# Computed work function and density of states near the Fermi level across films that contain nitrogen

The table below lists the calculated work function and density of states near the Fermi level of 13 films that contain nitrogen. All values were obtained with PBE in GPAW.

| crystal | crystal structure | film | work function (eV) | DOS within 0.2 eV of the Fermi level (states/eV per atom) |
|---|---|---|---|---|
| Hf2TiCN2(001) | I4/mmm | 6.9 Å | 2.31 | 0.31 |
| Ta3Mo3P2N4(10-10) | – | 8 Å, P at the surface | 4.95 | 0.59 |
| TaWN2(11-20) | P3m1 | 9.2 Å | 3.70 | 0.44 |
| ZrTi2N3(110) | I4/mmm | 6.6 Å | 2.61 | 0.40 |
| TaNbCN(11-20) | R3m | 7.9 Å | 3.85 | 0.40 |
| Ti3CN2(10-10) | P-3m1 | 10.5 Å | 3.86 | 0.40 |
| ZrTi5N6(100) | C2/m | 6.5 Å | 3.02 | 0.38 |
| Ti2CrN3(10-10) | P-3m1 | 5.2 Å | 3.71 | 0.45 |
| ZrN(110) | rock salt | 9.7 Å | 2.77 | 0.37 |
| Ta3W2N5(10-10) | – | 8 Å, W at the surface | 4.49 | 0.75 |
| ZrTiNbN3(010) | Imm2 | 4.4 Å | 2.73 | 0.51 |
| TaNb2N3(10-10) | – | 8 Å, Ta at the surface | 3.96 | 0.48 |
| FeCoN(100) | Pmn2_1 | 7.0 Å | 4.62 | 1.04 |

Of all entries, Hf2TiCN2(001) shows the smallest work function, 2.31 eV, and Ta3Mo3P2N4(10-10) the largest, 4.95 eV. When the crystals are compared pairwise, the one with the larger work function mostly has the higher density of states near the Fermi level too. Against this trend, TaNbCN(11-20) has a larger work function than ZrTiNbN3(010) (3.85 eV versus 2.73 eV), and still the density of states near the Fermi level of TaNbCN(11-20) is lower: 0.40 states/eV per atom against 0.51 states/eV per atom.